# Calculated ionisation energy and mean nearest-neighbour distance of films that contain scandium

This table collects the calculated ionisation energy and mean nearest-neighbour distance of 14 films that contain scandium. VASP serves for all calculations, which use PBEsol.

```
crystal,crystal structure,film,ionisation energy (eV),mean nearest-neighbour distance (Å)
Sc3AlN4(010),C2/m,7.7 Å,3.49,2.037
Sc3Al2N5(110),I4/mmm,4.3 Å,3.55,2.046
Sc4AlInN6(010),C2/m,9.4 Å,3.57,2.067
Sc2In3N5(110),–,"8 Å, Sc at the surface",3.64,2.187
ScAlN2(11-20),R-3m,7.6 Å,3.71,2.011
YSc3InN5(010),Imm2,6.9 Å,3.77,2.227
LuScNi2Sb2(11-20),R3m,8.6 Å,3.78,2.544
ScNiSb(110),half-Heusler,4.3 Å,3.89,2.419
Sc2GaInN4(110),P4/mmm,11.2 Å,4.07,2.150
ScAlInN3(11-20),P3m1,7.8 Å,4.11,2.066
ScAl3N4(010),Cm,6.4 Å,5.08,1.854
ScAlP2(11-20),P3m1,4.0 Å,5.34,2.349
ScInO3(100),C2/m,11.5 Å,6.19,2.048
ScTaO4(001),P2/c,5.1 Å,6.86,1.897
```

- We find no clear trend linking the mean nearest-neighbour distance to the ionisation energy across these crystals.
- With 6.86 eV, ScTaO4(001) reaches the highest ionisation energy of the set. Sc3AlN4(010) marks the other end with 3.49 eV.
- Averaged over the 9 crystals that contain nitrogen, the ionisation energy is 3.89 eV. The other crystals give a mean of 5.21 eV.